### Static permittivity, minimum optical phonon frequency, band gap and density across crystals that contain strontium

For 9 crystals that contain strontium, the static permittivity, minimum optical phonon frequency, band gap and density given below were calculated at the r2SCAN level using the unnamed code.

| crystal | structure | static relative permittivity | min. optical phonon at Γ (cm⁻¹) | band gap (eV) | density (g/cm³) |
|---|---|---|---|---|---|
| BaSrTi2O6 | Cm | 68.87 | 102.8 | 2.6 | 5.55 |
| BaSrO2 | R-3m | 28.66 | 77.4 | 3.0 | 5.57 |
| Ba2SrO3 | Cmcm | 19.75 | 85.8 | 3.1 | 5.88 |
| SrMg2O3 | Immm | 14.13 | 112.9 | 4.1 | 4.18 |
| Sr2Cu2SeSF2 | P4mm | 12.40 | 55.9 | 1.9 | 5.37 |
| SrBiSbO6 | P312 | 9.80 | 109.6 | 2.3 | 6.21 |
| SrSb2O6 | P-31m | 8.70 | 126.8 | 3.7 | 5.42 |
| SrF2 | fluorite | 6.62 | 221.7 | 7.6 | 4.30 |
| SrO2 | Cmcm | 6.44 | 94.2 | 3.0 | 3.81 |

The minimum optical phonon frequency ranges from 55.9 cm⁻¹ for Sr2Cu2SeSF2 to 221.7 cm⁻¹ for SrF2. Crystals with a larger band gap tend to have a higher minimum optical phonon frequency as well. Ba2SrO3 and SrBiSbO6 run against this tendency. The band gap of Ba2SrO3 is larger (3.1 eV against 2.3 eV), yet its minimum optical phonon frequency is lower (85.8 cm⁻¹ against 109.6 cm⁻¹).

Calculations of this kind do not establish whether all of these crystals can be made, and some of them exist only on paper.